# Calculated ionisation energy, band gap and electron affinity for films with (11-20) faces

We calculated the ionisation energy, band gap and electron affinity of 7 films with (11-20) faces with r2SCAN+D4 in the unnamed code. The table gives the values. Before these calculations, the structures were relaxed with r2SCAN.

| crystal | crystal structure | film | ionisation energy (eV) | band gap (eV) | electron affinity (eV) |
|---|---|---|---|---|---|
| GaInBiAs(11-20) | R3m | 8.8 Å | 4.6 | 0.82 | 3.82 |
| Be4CdSe2S3(11-20) | R3m | 3.6 Å | 6.6 | 3.63 | 2.99 |
| GaInAs2(11-20) | R3m | 10.4 Å | 5.1 | 1.10 | 4.02 |
| MgZnSe2(11-20) | P3m1 | 10.4 Å | 6.2 | 2.86 | 3.36 |
| Zn2BeSe2S(11-20) | P3m1 | 5.7 Å | 6.2 | 2.56 | 3.62 |
| MgS2(11-20) | R-3m | 15.9 Å | 5.3 | 1.40 | 3.93 |
| CaSb2O6(11-20) | P-31m | 8.0 Å | 7.4 | 2.36 | 5.08 |

- The largest electron affinity in the table was found for CaSb2O6(11-20) (5.08 eV), the smallest electron affinity for Be4CdSe2S3(11-20) (2.99 eV).
- The band gap and the electron affinity mostly ran in opposite directions: crystals with a larger band gap generally showed a smaller electron affinity.
- Against this tendency, CaSb2O6(11-20) had a larger band gap than GaInBiAs(11-20) (2.36 eV against 0.82 eV) but an electron affinity that was larger (5.08 eV against 3.82 eV).
- A mean electron affinity of 3.32 eV was found for the 3 crystals that contain selenium, and one of 4.21 eV for all others.